The following values of the cohesive energies refer to 12 crystals that contain gallium and were obtained from AFQMC calculations performed with the unnamed code. The structural parameters on which these values rest were obtained in an earlier relaxation with r2SCAN. Unlike the other columns, the mean atomic mass is obtained from the formula alone and not from the calculations.

| crystal | cohesive energy (eV/atom) | mean atomic mass (u) |
|---|---|---|
| Ga2Te3 (Imm2) | 2.984 | 104 |
| GaAgSe2 (P-4m2) | 3.260 | 84 |
| Ga2Se3 (Imm2) | 3.452 | 75 |
| GaP (wurtzite) | 3.757 | 50 |
| Ga2S3 (Imm2) | 3.833 | 47 |
| GaN (rock salt) | 4.101 | 42 |
| Be2GaCuS4 (I-42m) | 4.210 | 35 |
| GaAgO2 (R-3m) | 4.256 | 52 |
| LiGaO2 (R3m) | 4.596 | 27 |
| Li3Al2GaO6 (Cm) | 5.127 | 20 |
| GaAlN2 (Pmc2_1) | 5.218 | 31 |
| GaAlN2 (P3m1) | 5.221 | 31 |

For most pairs of crystals in the table, the one with the higher mean atomic mass has the lower cohesive energy. One departure from this pattern concerns GaAgO2 and Ga2S3. The mean atomic mass of GaAgO2 is higher (52 u against 47 u), while its cohesive energy is higher (4.256 eV/atom against 3.833 eV/atom). A further exception is GaAlN2 (P3m1), whose mean atomic mass is higher than that of Li3Al2GaO6 (31 u against 20 u), yet whose cohesive energy, at 5.221 eV/atom, is higher than the 5.127 eV/atom found for Li3Al2GaO6. The highest cohesive energy in the table belongs to GaAlN2 (P3m1) (5.221 eV/atom), the lowest to Ga2Te3 (2.984 eV/atom).